Computed ionisation energy, band gap and electron affinity for selected films that contain sulfur

For this exercise, the ionisation energy, band gap and electron affinity of 8 films that contain sulfur were calculated with PBEsol+D3(BJ), using VASP, and collected in the table below. The calculations started from structures that had been relaxed with PBE.

| crystal | crystal structure | film | ionisation energy (eV) | band gap (eV) | electron affinity (eV) |
|---|---|---|---|---|---|
| K2Ge2CS(11-20) | P3m1 | 7.0 Å | 1.60 | 0.33 | 1.3 |
| Zn2SeS(10-10) | P6_3mc | 10.3 Å | 5.61 | 1.52 | 4.1 |
| ZnS(10-10) | wurtzite | 13.3 Å | 6.02 | 2.10 | 3.9 |
| Ga2SeS2(100) | Imm2 | 3.7 Å | 6.10 | 2.43 | 3.7 |
| Mg6Te2SeS3(10-10) | P31m | 12.8 Å | 5.98 | 2.45 | 3.5 |
| CdZnS2(11-20) | R3m | 4.0 Å | 6.13 | 2.36 | 3.8 |
| Al2CS(11-20) | R3m | 6.9 Å | 4.88 | 1.07 | 3.8 |
| Cd2SeS(11-20) | P3m1 | 6.4 Å | 5.98 | 1.81 | 4.2 |

The table showed a tendency for the ionisation energy to be higher in crystals whose band gap was larger. One exception was Mg6Te2SeS3(10-10). Its band gap of 2.45 eV was larger than the 2.36 eV of CdZnS2(11-20), but its ionisation energy of 5.98 eV was lower than the 6.13 eV of CdZnS2(11-20). At one end of the range stood CdZnS2(11-20), with an ionisation energy of 6.13 eV, the highest ionisation energy in the table. At the other end stood K2Ge2CS(11-20), with 1.60 eV.